Listed below are the band gaps of 16 crystals of two elements, as calculated with G0W0@LDA in ABINIT. The crystal structures had previously been relaxed with r2SCAN. Unlike the other quantities, the mean atomic mass was not calculated but derived from the formula.

| crystal | mean atomic mass (u) | band gap (eV) |
|---|---|---|
| BaO (rock salt) | 76.66 | 3.441 |
| TiC (zinc blende) | 29.94 | 0.794 |
| HfO2 (fluorite) | 70.16 | 5.550 |
| NaBr (rock salt) | 51.45 | 6.545 |
| Mg2Si (antifluorite) | 25.56 | 0.652 |
| KCl (rock salt) | 37.27 | 8.119 |
| CaI2 (rutile) | 97.96 | 5.597 |
| ZnS (wurtzite) | 48.72 | 3.362 |
| TiO2 (rutile) | 26.62 | 3.110 |
| SrCl2 (Pnnm) | 52.84 | 7.959 |
| ZrO2 (fluorite) | 41.07 | 4.978 |
| NaN3 (C2/m) | 16.25 | 7.298 |
| BaH2 (fluorite) | 46.45 | 2.856 |
| WO3 (ReO3 type) | 57.96 | 1.194 |
| CsI (CsCl type) | 129.91 | 5.573 |
| InP (zinc blende) | 72.90 | 1.164 |

The largest band gap in the table is found for KCl (8.119 eV), and the smallest band gap for Mg2Si (0.652 eV). When the crystals are compared by mean atomic mass, no consistent pattern in the band gap emerges.